### Results for point defects in crystals that contain copper: substitution energy and distance to the site's neighbours

This table gives calculated values, not measured ones: the substitution energy and distance to the site's neighbours of 19 point defects in crystals that contain copper, obtained with PET-OMAD-S in UPET 0.3.1.

```
crystal        crystal structure                                                              defect  substitution energy (eV)  mean distance to neighbours (Å)
ZrCuSiAs                  P4/nmm                                          Hf-doped, cell of 32 atoms                     0.342                            2.758
Al2Cu                      P-3m1  Ag-doped, +2% biaxial strain in the (0001) plane, cell of 27 atoms                     0.174                            2.774
CaCuO2                    P4/mmm                                          In-doped, cell of 32 atoms                    -0.336                            2.038
CuSbS2                      Pnma                                          Ga-doped, cell of 32 atoms                    -0.397                            2.212
Al3Cu2                     P-3m1                                          Si-doped, cell of 30 atoms                     0.746                            2.454
Cu3BiSe4                   I-42m                                           W-doped, cell of 32 atoms                     0.766                            2.380
ScCu2                     I4/mmm                                          Ag-doped, cell of 27 atoms                     0.080                            2.740
InCuSe2                    P-4m2                                          Zn-doped, cell of 32 atoms                    -0.109                            2.456
SrCu2O3                     Pmmn                                          Lu-doped, cell of 48 atoms                     0.210                            2.454
ZnCu                   CsCl type                                          Mg-doped, cell of 32 atoms                     0.122                            2.589
Al4CuRu                     R-3m                                          Sn-doped, cell of 24 atoms                     0.168                            2.815
AlCuSn2O6                     R3                                          Zn-doped, cell of 40 atoms                     3.503                            2.105
Al3Cu                     P4/mmm                                          Sn-doped, cell of 32 atoms                     0.678                            2.923
Al8Cu2PtIr                  C222                                          Sn-doped, cell of 36 atoms                     0.537                            3.024
Cu3N                   ReO3 type                                          As-doped, cell of 32 atoms                     0.857                            2.405
Cu10Hg2Sb4S13              I-42m                                          Zn-doped, cell of 29 atoms                    -0.613                            2.340
Cu4SbAs                     P4mm                                          Ge-doped, cell of 24 atoms                    -0.024                            2.628
CuS2                        Pa-3                                          Se-doped, cell of 24 atoms                     0.230                            2.184
LuCu5                      F-43m                                          Pt-doped, cell of 24 atoms                    -1.197                            2.530
```

We find no clear link between the substitution energy and the distance to the site's neighbours in this set. The highest substitution energy belongs to Zn-doped AlCuSn2O6 (3.503 eV), the lowest to Pt-doped LuCu5 (-1.197 eV). Among the 3 crystals that contain oxygen, the mean substitution energy is 1.126 eV, against 0.147 eV for all other entries. The defect energies refer to neutral defects, with atoms exchanged with the pure elements.